### Calculated density of states near the Fermi level and work function of films with (100) faces

The density of states near the Fermi level and work function of 6 films with (100) faces follow, all computed in the unnamed plane-wave code with r2SCAN+rVV10. These calculations use structures relaxed earlier with PBE.

```
crystal,crystal structure,film,DOS within 0.2 eV of the Fermi level (states/eV per atom),work function (eV)
GaCoAgO3(100),Pmn2_1,4.0 Å,0.265,4.18
HfSi(100),Pnma,6.9 Å,0.407,2.91
NiRu5(100),Pmn2_1,6.8 Å,1.361,4.59
ZrNiRuSi2(100),I-4m2,5.8 Å,0.727,4.56
Co2NiSi6(100),I4/mmm,3.8 Å,0.484,4.84
ZnNiSn8(100),C222,12.9 Å,0.462,4.31
```

A larger work function mostly goes with a higher density of states near the Fermi level. Not every pair follows the rule. The work function of GaCoAgO3(100) is larger than that of HfSi(100), 4.18 eV against 2.91 eV, yet its density of states near the Fermi level, 0.265 states/eV per atom, is lower than that of HfSi(100), 0.407 states/eV per atom. At the top in work function stands Co2NiSi6(100) with 4.84 eV, at the bottom HfSi(100) with 2.91 eV.